Calculations with PBE, run in GPAW 26.7.0, supply the density of states near the Fermi level, surface energy and maximum atomic spin moment of the 8 films with (110) faces that contain nickel in the table.

```
crystal         crystal structure    film  DOS within 0.2 eV of the Fermi level (states/eV per atom)  surface energy (J/m²)  max. spin moment of an atom (μB)
FeNi(110)                  P4/mmm  10.7 Å                                                       0.85                  2.390                             2.913
FeCoNi2B2(110)               Fmm2   7.3 Å                                                       0.85                  2.394                             2.655
Fe4Ni3(110)                  C2/m  11.8 Å                                                       1.02                  2.140                             2.726
AlCoNi(110)          half-Heusler   7.8 Å                                                       1.29                  1.427                             1.315
NiAu2Pd(110)               P4/mmm   4.1 Å                                                       1.30                  1.232                             0.782
Fe2CoNi(110)               P4/mmm   3.6 Å                                                       1.30                  2.336                             2.857
NiAu(110)                  P4/mmm  10.4 Å                                                       1.40                  1.304                             0.534
NiPd(110)                  P4/mmm   9.6 Å                                                       1.62                  1.704                             0.943
```

A larger maximum atomic spin moment usually goes with a higher surface energy, although the trend is not strict. One exception involves Fe2CoNi(110) and FeCoNi2B2(110). Although Fe2CoNi(110) has the larger maximum atomic spin moment, with 2.857 μB against 2.655 μB, its surface energy of 2.336 J/m² is lower than that of FeCoNi2B2(110), 2.394 J/m². NiAu(110) has the smallest maximum atomic spin moment of the set and FeNi(110) the largest, with 0.534 μB and 2.913 μB.